This table gives calculated values of the surface energy and mean nearest-neighbour distance for 9 films with (11-20) faces. The calculations used PET-OMAD-S as implemented in UPET.

<table>
<tr><th>crystal</th><th>crystal structure</th><th>film</th><th>surface energy (J/m²)</th><th>mean nearest-neighbour distance (Å)</th></tr>
<tr><td>Cd5SeS4(11-20)</td><td>R3m</td><td>8.3 Å</td><td>0.39</td><td>2.482</td></tr>
<tr><td>InBSbN(11-20)</td><td>P3m1</td><td>7.2 Å</td><td>0.45</td><td>1.820</td></tr>
<tr><td>PtIr(11-20)</td><td>R-3m</td><td>9.6 Å</td><td>2.62</td><td>2.643</td></tr>
<tr><td>MgZnS2(11-20)</td><td>R3m</td><td>5.8 Å</td><td>0.57</td><td>2.303</td></tr>
<tr><td>Al3In2As3P2(11-20)</td><td>R3m</td><td>8.1 Å</td><td>0.69</td><td>2.439</td></tr>
<tr><td>Mg2AsI(11-20)</td><td>R3m</td><td>6.6 Å</td><td>0.34</td><td>2.584</td></tr>
<tr><td>ZrTaN2(11-20)</td><td>P-6m2</td><td>7.7 Å</td><td>2.60</td><td>2.108</td></tr>
<tr><td>AlBP2(11-20)</td><td>P3m1</td><td>10.5 Å</td><td>0.70</td><td>2.052</td></tr>
<tr><td>LiCuPb(11-20)</td><td>P6_3/mmc</td><td>7.0 Å</td><td>0.67</td><td>2.709</td></tr>
</table>

In this table, the surface energy and the mean nearest-neighbour distance show no clear relation to each other. The highest surface energy in the table belongs to PtIr(11-20) (2.62 J/m²), the lowest to Mg2AsI(11-20) (0.34 J/m²).